# Crystals of space group I4mm that contain silver and their calculated density, volume per atom and formation energy

The table lists the density, volume per atom and formation energy of 14 crystals of space group I4mm that contain silver, as calculated with r2SCAN in the unnamed code. The mean atomic mass given in the table is derived from the formula, not from the calculations. Such calculations give no indication of whether every one of these crystals can be made, and some of them exist only on paper.

```
crystal      density (g/cm³)  volume per atom (Å³)  formation energy (eV/atom)  mean atomic mass (u)
CuAg2Mo2              10.262                  15.2                        0.43                    94
InNiAg                 9.706                  16.0                        0.05                    94
AlCoAg                 7.902                  13.6                        0.02                    65
Zr4Ti4Ag3Au            7.804                  19.1                       -0.14                    90
Zr4Ti4Ag3Hg            7.712                  19.4                       -0.08                    90
AlCuAg                 7.670                  14.3                       -0.09                    66
Zr4Ti4CdAg3            7.082                  19.4                       -0.06                    83
Zr4Ti4CuAg3            6.984                  18.7                       -0.05                    79
Zr4Ti4ZnAg3            6.915                  18.9                       -0.07                    79
Zr4Ti4Cu3Ag            6.645                  17.8                       -0.04                    71
SrAgGe3                6.253                  22.0                       -0.28                    83
TiAlAg                 6.221                  16.3                       -0.22                    61
LaAl3Ag                5.163                  21.1                       -0.47                    66
KNa2AgO2               3.428                  18.2                       -1.11                    37
```

- The density is mostly higher where the formation energy is higher.
- Against this trend, the density of Zr4Ti4Cu3Ag (6.645 g/cm³) is lower than that of Zr4Ti4Ag3Au (7.804 g/cm³), even though the formation energy of Zr4Ti4Cu3Ag (-0.04 eV/atom) is higher than that of Zr4Ti4Ag3Au (-0.14 eV/atom).
- The formation energy ranges from -1.11 eV/atom for KNa2AgO2 to 0.43 eV/atom for CuAg2Mo2.